Product of resistivity and mean free path and electron–phonon coupling constant across crystals that contain silicon

The table below lists the product of resistivity and mean free path and electron–phonon coupling constant of 13 crystals that contain silicon, all calculated with PBEsol in the unnamed plane-wave code.

| crystal | structure | resistivity × mean free path (×10⁻¹⁶ Ω m²) | electron–phonon coupling λ |
|---|---|---|---|
| CaSi2 | R-3m | 37.285 | 0.17 |
| ZrTaSi2 | P4/mmm | 13.216 | 0.72 |
| Hf2Si | I4/mcm | 18.883 | 0.25 |
| HfMoSi4 | P4/mmm | 15.522 | 0.43 |
| HfCo2Si2 | I4/mmm | 12.141 | 0.22 |
| TiMoSi4 | C2/m | 13.931 | 0.28 |
| Ni2Si | I4/mmm | 8.781 | 0.19 |
| VSi2 | I4/mmm | 11.472 | 0.23 |
| W2Si3Ge | P4mm | 44.987 | 0.10 |
| TiMoSi4 | F222 | 19.495 | 0.26 |
| Cu3Si | I4/mmm | 9.348 | 0.24 |
| TaSiC2 | P3m1 | 13.373 | 0.93 |
| TiSiGe | Fdd2 | 13.075 | 0.28 |

Of the crystals listed, W2Si3Ge has the largest product of resistivity and mean free path, at 44.987 ×10⁻¹⁶ Ω m², whilst Ni2Si has the smallest, at 8.781 ×10⁻¹⁶ Ω m². Sorting by electron–phonon coupling constant does not bring the product of resistivity and mean free path into any recognisable order here.